Crystals of four elements: formation energy and density

We run HSE06 calculations in the unnamed code on 17 crystals of four elements and collect their formation energy and density in the table below.

| crystal | formation energy (eV/atom) | density (g/cm³) |
|---|---|---|
| Cd2SiSnP4 (I-4) | -0.219 | 4.4 |
| Ta2RuCN2 (Pm) | -0.266 | 12.4 |
| AlWSe2S2 (Cmmm) | -0.458 | 5.8 |
| CdCu2SnS4 (I-42m) | -0.546 | 4.7 |
| Cd3Hg2SeS4 (I-4m2) | -0.579 | 6.0 |
| In2Cu2Se3S (C2) | -0.605 | 5.4 |
| LiIn2BiSe2 (I-4m2) | -0.629 | 5.6 |
| Al2AgAuS4 (I-4) | -0.811 | 4.8 |
| Li2InBS4 (I-4) | -0.959 | 3.0 |
| Ti2Ta2CN (P3m1) | -1.002 | 10.3 |
| SrCu4PbO4 (I-4m2) | -1.035 | 6.8 |
| LiInSeS (I2_12_12_1) | -1.041 | 3.9 |
| AlCd2AgO4 (I-42m) | -1.492 | 6.1 |
| Ba2LiRuO6 (Fm-3m) | -1.772 | 6.1 |
| LaLuGa2O6 (R32) | -2.740 | 8.1 |
| Zr2SiGeO8 (I-4m2) | -2.964 | 5.0 |
| Ba2ScTaO6 (Fm-3m) | -3.324 | 7.1 |

Ta2RuCN2 has the highest density in the table, 12.4 g/cm³, and Li2InBS4 has the lowest, 3.0 g/cm³. If we plot formation energy against density for these crystals, we get no clear pattern. Group the 3 crystals that contain tantalum together, and their mean density comes to 9.9 g/cm³. The rest come to 5.4 g/cm³.